Summary of density of states near the Fermi level, distance to the site's neighbours and change in volume per atom in point defects in crystals that contain chromium

For 10 point defects in crystals that contain chromium, we calculated the density of states near the Fermi level, distance to the site's neighbours and change in volume per atom with PBEsol, using the unnamed code, and collect the results here.

```json
[
  {"crystal": "MnCrSb2", "crystal structure": "Pnnm", "defect": "12.5% V", "DOS within 0.4 eV of the Fermi level (states/eV per atom)": 0.6, "mean distance to neighbours (Å)": 2.723, "change in volume (%)": 0.45},
  {"crystal": "Cr3Si", "crystal structure": "Pm-3n", "defect": "16.7% Nb", "DOS within 0.4 eV of the Fermi level (states/eV per atom)": 0.7, "mean distance to neighbours (Å)": 2.676, "change in volume (%)": 8.00},
  {"crystal": "Mn2CrTe3", "crystal structure": "C2/m", "defect": "Bi-doped, cell of 24 atoms", "DOS within 0.4 eV of the Fermi level (states/eV per atom)": 0.5, "mean distance to neighbours (Å)": 3.098, "change in volume (%)": 7.82},
  {"crystal": "TiCrN2", "crystal structure": "R-3m", "defect": "W-doped, cell of 28 atoms", "DOS within 0.4 eV of the Fermi level (states/eV per atom)": 0.4, "mean distance to neighbours (Å)": 2.121, "change in volume (%)": 0.31},
  {"crystal": "CrIr3", "crystal structure": "Cu3Au type", "defect": "W-doped, cell of 32 atoms", "DOS within 0.4 eV of the Fermi level (states/eV per atom)": 0.7, "mean distance to neighbours (Å)": 2.695, "change in volume (%)": 0.94},
  {"crystal": "Cr3Ge2", "crystal structure": "P-6m2", "defect": "Si-doped, cell of 30 atoms", "DOS within 0.4 eV of the Fermi level (states/eV per atom)": 0.8, "mean distance to neighbours (Å)": 2.291, "change in volume (%)": -0.48},
  {"crystal": "Cr3Ge", "crystal structure": "Pm-3n", "defect": "4.17% V", "DOS within 0.4 eV of the Fermi level (states/eV per atom)": 0.7, "mean distance to neighbours (Å)": 2.642, "change in volume (%)": 0.42},
  {"crystal": "ZrTi5CrN7", "crystal structure": "I4mm", "defect": "20% Fe", "DOS within 0.4 eV of the Fermi level (states/eV per atom)": 0.5, "mean distance to neighbours (Å)": 2.076, "change in volume (%)": -1.53},
  {"crystal": "MnCrO4", "crystal structure": "Cmmm", "defect": "N-doped, cell of 24 atoms", "DOS within 0.4 eV of the Fermi level (states/eV per atom)": 0.4, "mean distance to neighbours (Å)": 1.847, "change in volume (%)": 0.10},
  {"crystal": "VCrO3", "crystal structure": "R3c", "defect": "Mn-doped, cell of 40 atoms", "DOS within 0.4 eV of the Fermi level (states/eV per atom)": 0.4, "mean distance to neighbours (Å)": 1.995, "change in volume (%)": 0.23}
]
```

On the whole, entries whose distance to the site's neighbours is larger also show a larger change in volume per atom. Compare MnCrSb2 with 12.5% V and Cr3Si with 16.7% Nb: MnCrSb2 with 12.5% V has the larger distance to the site's neighbours, 2.723 Å against 2.676 Å, yet its change in volume per atom of 0.45 % is smaller than the 8.00 % found for Cr3Si with 16.7% Nb. Another exception is Si-doped Cr3Ge2. Compared with Mn-doped VCrO3, it has a larger distance to the site's neighbours, 2.291 Å against 1.995 Å, yet a change in volume per atom that is smaller, -0.48 % against 0.23 %. Of all entries, Cr3Si with 16.7% Nb has the largest change in volume per atom, at 8.00 %, and ZrTi5CrN7 with 20% Fe the smallest, at -1.53 %. With almost equal distances to the site's neighbours, 2.723 Å for MnCrSb2 with 12.5% V and 2.676 Å for Cr3Si with 16.7% Nb, the two still differ clearly in change in volume per atom: 0.45 % against 8.00 %.